**A table of lattice parameter a and transverse speed of sound for crystals of space group P3m1 that contain nitrogen**

Below you will find 18 crystals of space group P3m1 that contain nitrogen, together with their lattice parameter a and transverse speed of sound. These numbers were calculated using UPET and PET-OMAD-S. The mean atomic mass is included for comparison. It follows from the formula rather than from the calculations.

| crystal | a (Å) | transverse speed of sound (km/s) | mean atomic mass (u) |
|---|---|---|---|
| Ga3AlN4 | 3.1655 | 4.38 | 37 |
| Al2AsN | 3.5150 | 2.90 | 36 |
| TaV5CN5 | 2.9478 | 4.31 | 43 |
| Ga3P2N | 3.6264 | 3.24 | 48 |
| InB2N3 | 2.8583 | 4.48 | 30 |
| YInN2 | 3.7003 | 2.44 | 58 |
| In2PN | 3.8222 | 2.51 | 69 |
| Hf2TaC2N | 3.1963 | 3.47 | 96 |
| ScAlGa2N4 | 3.2323 | 4.08 | 33 |
| Hf2TiCN2 | 3.1551 | 3.88 | 74 |
| Ga5BP2N4 | 3.2632 | 3.90 | 40 |
| Sc2AlGaN4 | 3.3320 | 3.87 | 30 |
| ZrHfN2 | 3.1377 | 3.72 | 74 |
| Al3P2N | 3.5997 | 4.12 | 26 |
| B3P2N | 2.9886 | 6.83 | 18 |
| Zr2HfC2N | 3.2602 | 4.20 | 66 |
| YAlGaN3 | 3.1268 | 3.49 | 38 |
| Ti2VCN2 | 2.9646 | 5.43 | 31 |

The transverse speed of sound ranges from 2.44 km/s for YInN2 up to 6.83 km/s for B3P2N. In most cases, a crystal whose transverse speed of sound is higher has a smaller lattice parameter a.

Not every pair follows this. The lattice parameter a of Al3P2N (3.5997 Å) is larger than that of Hf2TaC2N (3.1963 Å), even though Al3P2N has a higher transverse speed of sound, 4.12 km/s against 3.47 km/s. Among the crystals in the table, 3 contain boron. Their mean transverse speed of sound is 5.07 km/s, whereas the mean for the others is 3.74 km/s. Only one element differs along the series B3P2N 6.83 km/s, Al3P2N 4.12 km/s, Ga3P2N 3.24 km/s, each time taking the next element down the same group, and each step brings a fall in the transverse speed of sound.